### Crystals that contain copper compared by densities

The table below lists the densities of 17 crystals that contain copper, calculated with PET-OMAD-S in UPET. Only the mean atomic mass stands apart from the calculated values, because it is determined by the formula.

```
crystal	structure	mean atomic mass (u)	density (g/cm³)
In3Cu2	P-3m1	94.31	8.28
Cd4CuAs3	P-6m2	92.24	7.05
CuBiSeO	P4/nmm	91.87	9.04
CuRh	Pmmn	83.23	10.97
Lu2CuAgS4	Pm	81.20	6.71
TaCu3Se3S	R3m	80.07	6.21
CuMo	P4/nmm	79.75	9.72
CdCu2GeSe4	I-42m	78.50	5.77
AlCuRu2	Pmn2_1	73.17	9.36
TlCu4S3	P4/mmm	69.34	6.88
Cs2InCuCl6	P-3m1	65.69	3.95
Al4CuIr	I422	60.62	6.71
Al4Cu11Ag	P-4m2	57.18	7.71
InCuO2	I-42d	52.59	6.42
NaCu3Ru2S6	C2/m	50.68	4.41
Mg2ScCuS4	Pmm2	35.67	2.76
MgAl2Cu	Cmcm	35.45	3.64
```

In most cases, a crystal with a higher mean atomic mass also has a higher density, though this should be read as a tendency rather than a strict rule. TaCu3Se3S is one case that doesn't fit. Its mean atomic mass of 80.07 u is higher than the 57.18 u of Al4Cu11Ag. Its density of 6.21 g/cm³ is lower than the 7.71 g/cm³ of Al4Cu11Ag.

Here TaCu3Se3S is less dense than Al4Cu11Ag in spite of its heavier atoms. The explanation is the volume per atom, 21.4 Å³ for TaCu3Se3S against 12.3 Å³ for Al4Cu11Ag, since density is the mean atomic mass divided by this volume. A further exception appears when we compare Cd4CuAs3 with CuMo. Although Cd4CuAs3 has a higher mean atomic mass than CuMo, 92.24 u as opposed to 79.75 u, its density is lower, at 7.05 g/cm³ compared with 9.72 g/cm³. One might expect Cd4CuAs3, with its heavier atoms, to be denser than CuMo. It is less dense because its volume per atom is 21.7 Å³, compared with 13.6 Å³ for CuMo, and density is the mean atomic mass divided by this volume. The density is highest for CuRh, where it reaches 10.97 g/cm³, and lowest for Mg2ScCuS4, where it comes to 2.76 g/cm³. The crystals TaCu3Se3S and CuMo have nearly the same mean atomic mass, 80.07 u and 79.75 u, yet their density differs clearly, at 6.21 g/cm³ for TaCu3Se3S and 9.72 g/cm³ for CuMo.